Calculated values of volume per atom and band gap for crystals that contain oxygen

We calculate the volume per atom and band gap of 21 crystals that contain oxygen with rMS-RPBEl in VASP 6.6.1, and the table below gives the results.

| crystal | volume per atom (Å³) | band gap (eV) |
|---|---|---|
| SiO2 (P4_12_12) | 15.816 | 6.23 |
| ZrO2 (P4_2/nmc) | 11.600 | 4.37 |
| Ba2SiO4 (I4/mmm) | 14.446 | 3.57 |
| Ba2BiSbO6 (R-3) | 16.172 | 1.82 |
| SnPbO3 (I4/mcm) | 13.869 | 1.78 |
| SiPbO3 (cubic perovskite) | 10.440 | 1.71 |
| MgSb2O6 (C2/m) | 12.937 | 1.58 |
| TeO3 (R-3c) | 12.177 | 1.40 |
| BaSnO3 (cubic perovskite) | 14.528 | 0.80 |
| BaSbO3 (R-3) | 15.652 | 0.60 |
| Bi2SeO2 (I4/mmm) | 18.910 | 0.52 |
| Ca3SiO (Pm-3m) | 21.724 | 0.31 |
| InAgO2 (R-3m) | 15.236 | 0.29 |
| MgBi2O6 (C2/m) | 14.481 | 0.26 |
| Cu2O (antifluorite) | 11.280 | 0.00 |
| CdHg3O4 (Pm-3m) | 14.559 | 0.00 |
| CdHgO2 (P4/mmm) | 14.257 | 0.00 |
| SrVO3 (cubic perovskite) | 11.719 | 0.00 |
| Cd3HgO4 (Pm-3m) | 13.935 | 0.00 |
| BaBiO3 (R-3) | 17.122 | 0.00 |
| SrCuO2 (P4/mmm) | 13.746 | 0.00 |

A close match in volume per atom (15.816 Å³ for SiO2, 15.652 Å³ for BaSbO3) does not carry over to the band gap, which is 6.23 eV for SiO2 and 0.60 eV for BaSbO3. Sorting by volume per atom leaves the band gap without a clear pattern.